For 17 films that contain niobium, the mean nearest-neighbour distance, surface energy and work function were calculated with PBE using VASP, and the results are given below.

```
crystal        crystal structure    film  mean nearest-neighbour distance (Å)  surface energy (J/m²)  work function (eV)
NbMoAs4(100)                C2/m   4.2 Å                               2.6366                   0.51               4.235
Nb2AsP(010)                 Imm2   8.6 Å                               2.5273                   2.47               4.552
NbMoCN(11-20)               P3m1   4.4 Å                               2.0915                   2.57               3.999
NbMoAs2(010)              P2_1/m   3.5 Å                               2.5419                   1.16               4.713
Nb3CN2(010)                 Immm   6.6 Å                               2.1379                   1.40               3.224
TiNbN2(001)             I4_1/amd   4.3 Å                               2.1359                   1.15               2.893
TaNbSb2(010)                Imm2   3.7 Å                               2.7454                   1.23               4.812
NbVN2(11-20)               P-6m2   5.7 Å                               2.0037                   2.72               3.971
NbPt2(010)                  Immm   4.0 Å                               2.6560                   2.45               5.406
NbVC2(110)                P4/mmm   6.5 Å                               2.0972                   1.29               3.750
ScNb(11-20)              WC type   7.7 Å                               2.7935                   1.40               3.137
NbC(001)               rock salt   6.7 Å                               2.1692                   1.42               3.502
Ta2Nb3N5(010)               Amm2  14.8 Å                               2.1853                   3.06               4.477
NbIrGe(001)                 Pnma   7.5 Å                               2.5526                   2.20               4.457
NbMoN2(11-20)              P-6m2   4.4 Å                               2.0199                   1.78               4.055
TiNbO4(010)                 Cmmm   3.4 Å                               1.9543                   0.92               5.253
NbW2Mo2(100)                C2/m  19.6 Å                               2.6896                   3.37               4.344
```

The surface energy ranges from 0.51 J/m² for NbMoAs4(100) to 3.37 J/m² for NbW2Mo2(100). The data give no sign of a clear connection between work function and surface energy.